## Crystals of space group Cmmm that contain carbon: lattice parameter c and volume per atom

The table below gives the calculated lattice parameter c and volume per atom of 10 crystals of space group Cmmm that contain carbon, obtained with LAK in VASP.

| crystal | c (Å) | volume per atom (Å³) |
|---|---|---|
| V4CN3 | 2.934 | 9.0 |
| Ta3AlC4 | 3.137 | 10.9 |
| TiTa3C4 | 3.155 | 11.1 |
| Ta4CN3 | 3.159 | 11.1 |
| ZrTi3C4 | 3.161 | 11.1 |
| Nb4CN3 | 3.164 | 11.2 |
| Ta3NbC4 | 3.183 | 11.4 |
| ZrTa3C4 | 3.213 | 11.8 |
| ZrNb3C4 | 3.239 | 12.1 |
| ZrHf3C4 | 3.312 | 12.8 |

The lattice parameter c ranges from 2.934 Å for V4CN3 to 3.312 Å for ZrHf3C4. Crystals with a larger lattice parameter c tend to have a larger volume per atom as well. Down the group the lattice parameter c goes up and down: V4CN3 2.934 Å, Nb4CN3 3.164 Å, Ta4CN3 3.159 Å.